# Surface energy and minimum direct gap for a set of films that contain antimony

The following table summarises the surface energy and minimum direct gap of 17 films that contain antimony, each calculated with PBEsol as implemented in VASP.

| crystal | crystal structure | film | surface energy (J/m²) | minimum direct gap (eV) |
|---|---|---|---|---|
| KSbO3(11-20) | R-3 | 8.1 Å | 0.74 | 2.2 |
| Sr4Sb2O(100) | I4/mmm | 4.9 Å | 0.64 | 0.8 |
| ZnSiSbAs(11-20) | R3m | 8.2 Å | 0.63 | 0.6 |
| Ga3SbAs2(100) | I-4m2 | 10.3 Å | 0.63 | 0.5 |
| Al2InSb3(010) | Imm2 | 20.0 Å | 0.62 | 1.0 |
| Al2GaSb2As(100) | Imm2 | 8.5 Å | 0.61 | 1.0 |
| Ga4Sb2AsP(010) | Cm | 8.3 Å | 0.59 | 1.2 |
| GaInSbAs(11-20) | R3m | 10.8 Å | 0.55 | 0.5 |
| AlInSbAs(11-20) | P3m1 | 6.5 Å | 0.55 | 1.0 |
| AlGaSbAs(11-20) | P3m1 | 8.3 Å | 0.54 | 1.3 |
| Ga3Sb2As(110) | Cmc2_1 | 12.4 Å | 0.50 | 0.9 |
| In3SbAs2(100) | I-4m2 | 4.4 Å | 0.42 | 1.1 |
| GaInSb2(100) | Pmn2_1 | 8.9 Å | 0.40 | 1.1 |
| KCdSb(100) | P4/nmm | 9.6 Å | 0.37 | 0.4 |
| InSb(10-10) | wurtzite | 4.0 Å | 0.36 | 1.4 |
| Bi2Sb2Te5S(010) | Cm | 8.5 Å | 0.34 | 0.9 |
| K2BiSbTe4(010) | C2/m | 4.5 Å | 0.22 | 1.5 |

For these crystals, the minimum direct gap and the surface energy appear to vary independently of each other. If the table is split into the 3 crystals that contain potassium and the others, the mean minimum direct gap is 1.4 eV for the first group and 0.9 eV for the second.